Sheets that contain antimony: layer spacing, mean nearest-neighbour distance and interlayer binding energy

These are calculated values, not measured ones: layer spacing, mean nearest-neighbour distance and interlayer binding energy for 6 sheets that contain antimony, computed with PET-OMat-S+D3(BJ) using UPET.

| crystal | form | layer spacing (Å) | mean nearest-neighbour distance (Å) | binding energy of the two layers (J/m²) |
|---|---|---|---|---|
| Sb2Te2Se | parallel, Se over Sb | 10.0341 | 2.9481 | 0.359 |
| NbSbC2 | parallel, Sb over Nb | 6.1226 | 2.1113 | 1.072 |
| BiSbTeSe2 | turned 180°, Se over Sb | 9.8403 | 2.9030 | 0.337 |
| Sb2Se3 | turned 180°, Se over a deeper Se | 9.5634 | 2.8313 | 0.356 |
| InSbTeSe2 | parallel, Te over Se | 10.3641 | 2.8438 | 0.241 |
| BiSbSe3 | parallel, Se over a deeper Se | 9.4972 | 2.8600 | 0.363 |

NbSbC2 has the highest interlayer binding energy in the table at 1.072 J/m², and InSbTeSe2 the lowest interlayer binding energy at 0.241 J/m². There is a tendency for the layer spacing to be smaller where the interlayer binding energy is higher. Sb2Te2Se has a higher interlayer binding energy than BiSbTeSe2 (0.359 J/m² vs. 0.337 J/m²), yet the layer spacing of Sb2Te2Se is larger: 10.0341 Å vs. 9.8403 Å. Of these crystals, 3 contain tellurium. Their mean interlayer binding energy is 0.312 J/m², while the others have a mean of 0.597 J/m².